# Results for crystals of space group Pm: lattice parameter c, net spin moment per atom and density of states at the Fermi level

We calculated the lattice parameter c, net spin moment per atom and density of states at the Fermi level of 8 crystals of space group Pm. The calculations used PBEsol and were run in the unnamed plane-wave code.

\begin{tabular}{lrrr}
\hline
crystal & c (Å) & net moment per atom (μB) & DOS at the Fermi level (states/eV per atom) \\
\hline
Ba2VBiO6 & 7.265 & 0.04 & 0.229 \\
FeNi3B4 & 5.662 & 0.07 & 0.427 \\
Ba2VSbO6 & 7.203 & 0.07 & 0.195 \\
FeCo3B4 & 5.509 & 0.08 & 0.392 \\
FePt3B4 & 6.182 & 0.09 & 0.357 \\
FePd3B4 & 6.169 & 0.12 & 0.402 \\
V2Pd3PtGe2 & 5.693 & 0.28 & 0.751 \\
CdCo3O4 & 5.605 & 1.11 & 0.767 \\
\hline
\end{tabular}

As a tendency, the net spin moment per atom is larger in crystals whose density of states at the Fermi level is higher. Compare FeNi3B4 with FePt3B4. The density of states at the Fermi level is 0.427 states/eV per atom for FeNi3B4 and 0.357 states/eV per atom for FePt3B4. The net spin moment per atom is 0.07 μB for FeNi3B4 and 0.09 μB for FePt3B4, so it is smaller for the crystal with the higher density of states at the Fermi level. The highest density of states at the Fermi level belongs to CdCo3O4, at 0.767 states/eV per atom. The lowest belongs to Ba2VSbO6, at 0.195 states/eV per atom. The calculations give no answer on whether all these crystals can be made. Some of them are only hypothetical.